Computed effective hole mass, shear modulus and band gap of crystals of space group Pm

The table lists effective hole mass, shear modulus and band gap for 14 crystals of space group Pm, calculated at the PBEsol level with VASP 6.6.1. The mean atomic mass requires no calculation beyond the formula.

```
crystal      hole mass (mₑ)  shear modulus (GPa)  band gap (eV)  mean atomic mass (u)
Ba2SeSO6              2.710                   27            3.7                 48.17
Ca2BrCl3              1.620                   12            4.8                 44.40
Al4SeS3               0.860                   15            1.7                 35.38
K2Y2S3O               0.629                   27            2.2                 46.02
Ga3InS4               0.617                   25            1.7                 56.53
MgMnCd2S4             0.506                   17            0.9                 54.04
AlGaIn2SeS3           0.504                   23            1.1                 62.69
Al4PN3                0.380                   81            0.5                 22.62
AlGaIn2Se4            0.308                   22            0.7                 80.28
CaY2Te3Se             0.298                   24            0.3                 97.09
Al3InAs2P2            0.253                   39            1.4                 50.94
Zn4Te3Se              0.211                   24            0.8                 90.41
AlGa2InAsP3           0.185                   42            0.9                 56.14
Cd3HgSeS3             0.144                   16            0.4                 89.12
```

Extremes of shear modulus: Al4PN3 at 81 GPa and Ca2BrCl3 at 12 GPa. No clear trend links the shear modulus to the effective hole mass for these crystals. The 3 crystals that contain phosphorus have a mean shear modulus of 54 GPa, against 21 GPa for the rest.

With PBEsol, calculated band gaps usually come out smaller than measured.